Table of ionisation energy, band gap and electron affinity: films with (100) faces

Calculated values of ionisation energy, band gap and electron affinity are given below for 9 films with (100) faces. All calculations used HSE06@PBE and were run in GPAW 26.7.0. Before these calculations, all structures had been relaxed using PBEsol.

\begin{tabular}{lrrrrr}
\hline
crystal & crystal structure & film & ionisation energy (eV) & band gap (eV) & electron affinity (eV) \\
\hline
CsHF2(100) & I4/mcm & 6.1 Å & 9.371 & 8.387 & 0.98 \\
Na5Br2Cl3(100) & C2/m & 13.6 Å & 7.322 & 5.633 & 1.69 \\
MgZnO2(100) & Pmn2\_1 & 4.9 Å & 7.129 & 3.975 & 3.15 \\
CaCdF4(100) & C2/m & 12.5 Å & 9.700 & 6.489 & 3.21 \\
MgGeO3(100) & Pnma & 5.1 Å & 7.549 & 3.836 & 3.71 \\
ZnCd2SeS2(100) & Imm2 & 8.1 Å & 6.599 & 2.728 & 3.87 \\
Hf3S2O4(100) & – & 8 Å, S at the surface & 7.224 & 2.659 & 4.57 \\
AlGa2In3P6(100) & C2 & 6.0 Å & 5.862 & 1.266 & 4.60 \\
SnO2(100) & P4\_2/mnm & 4.8 Å & 9.340 & 3.262 & 6.08 \\
\hline
\end{tabular}

Crystals whose ionisation energy is higher mostly show a larger band gap as well. This does not hold for every pair. SnO2(100) has the higher ionisation energy (9.340 eV against 7.322 eV for Na5Br2Cl3(100)), yet its band gap is smaller: 3.262 eV against 5.633 eV. Na5Br2Cl3(100) and Hf3S2O4(100) are almost level on ionisation energy, at 7.322 eV and 7.224 eV, yet the band gap is 5.633 eV for the one and 2.659 eV for the other. Of the crystals listed, CaCdF4(100) has the highest ionisation energy (9.700 eV) and AlGa2In3P6(100) the lowest (5.862 eV).